## Computed band gap and formation energy for crystals of two elements

For 15 crystals of two elements, we calculated the band gap and formation energy. The calculations used PBEsol+D3 and were carried out in SIESTA 5.4.2.

```
crystal          band gap (eV)  formation energy (eV/atom)
InAs (wurtzite)          0.000                      -0.209
InN (wurtzite)           0.000                      -0.197
HgTe (wurtzite)          0.000                      -0.078
CdO (wurtzite)           0.000                      -1.090
InSe (R3m)               0.201                      -0.518
InSe (P6_3/mmc)          0.301                      -0.521
CdS (wurtzite)           1.360                      -0.716
SnO2 (P6_422)            1.682                      -1.092
SiO2 (fluorite)          1.750                      -1.855
CdCl2 (R-3m)             3.479                      -1.252
RbI (CsCl type)          3.485                      -1.954
La2O3 (P-3m1)            3.796                      -3.609
Al2O3 (C2/m)             4.556                      -3.116
Al2O3 (R-3)              5.815                      -3.098
SiO2 (I4_1/amd)          6.004                      -2.851
```

- The 4 crystals that contain indium have a mean band gap of 0.126 eV. The others average 2.902 eV.
- As a rule, the band gap is smaller where the formation energy is higher.
- SiO2 (I4_1/amd) and La2O3 break the pattern. The formation energy of SiO2 (I4_1/amd), -2.851 eV/atom, is higher than the -3.609 eV/atom of La2O3. Even so, its band gap is larger: 6.004 eV against 3.796 eV.